Density of states near the Fermi level and work function of films with (111) faces

For each of 10 films with (111) faces, the following table gives the density of states near the Fermi level and work function as calculated with PBEsol in Quantum ESPRESSO. Structural relaxation had been carried out separately with PBE, prior to the calculations reported here.

<table>
<tr><th>crystal</th><th>crystal structure</th><th>film</th><th>DOS within 0.2 eV of the Fermi level (states/eV per atom)</th><th>work function (eV)</th></tr>
<tr><td>Pd(111)</td><td>fcc</td><td>6.8 Å</td><td>2.5</td><td>5.382</td></tr>
<tr><td>Rh(111)</td><td>fcc</td><td>4.4 Å</td><td>1.9</td><td>5.310</td></tr>
<tr><td>PdSe2(111)</td><td>Pa-3</td><td>3.6 Å</td><td>1.0</td><td>5.176</td></tr>
<tr><td>Ni3Si(111)</td><td>Cu3Au type</td><td>4.0 Å</td><td>1.2</td><td>5.066</td></tr>
<tr><td>Ti(111)</td><td>fcc</td><td>4.7 Å</td><td>2.1</td><td>4.379</td></tr>
<tr><td>Al2Pd(111)</td><td>antifluorite</td><td>13.7 Å</td><td>0.4</td><td>4.279</td></tr>
<tr><td>TiH2(111)</td><td>–</td><td>10 Å, H at the surface</td><td>0.7</td><td>4.255</td></tr>
<tr><td>Zr3Al(111)</td><td>Cu3Au type</td><td>10.1 Å</td><td>1.5</td><td>4.169</td></tr>
<tr><td>Ti2H3F(111)</td><td>–</td><td>10 Å, F at the surface</td><td>0.7</td><td>4.096</td></tr>
<tr><td>Ti2H3Br(111)</td><td>–</td><td>10 Å, Br at the surface</td><td>0.5</td><td>3.425</td></tr>
</table>

Crystals with a higher density of states near the Fermi level tend to have a larger work function as well. One deviation concerns Ti2H3F(111) and Al2Pd(111), where the density of states near the Fermi level is higher for Ti2H3F(111) (0.7 states/eV per atom, compared with 0.4 states/eV per atom for Al2Pd(111)) but the work function of Ti2H3F(111) (4.096 eV) is smaller than that of Al2Pd(111) (4.279 eV).

A mean density of states near the Fermi level of 0.6 states/eV per atom is found for the 3 entries that contain hydrogen, while the remaining entries give 1.5 states/eV per atom. At the upper end of the range of density of states near the Fermi level lies Pd(111) with 2.5 states/eV per atom, and at the lower end Al2Pd(111) with 0.4 states/eV per atom.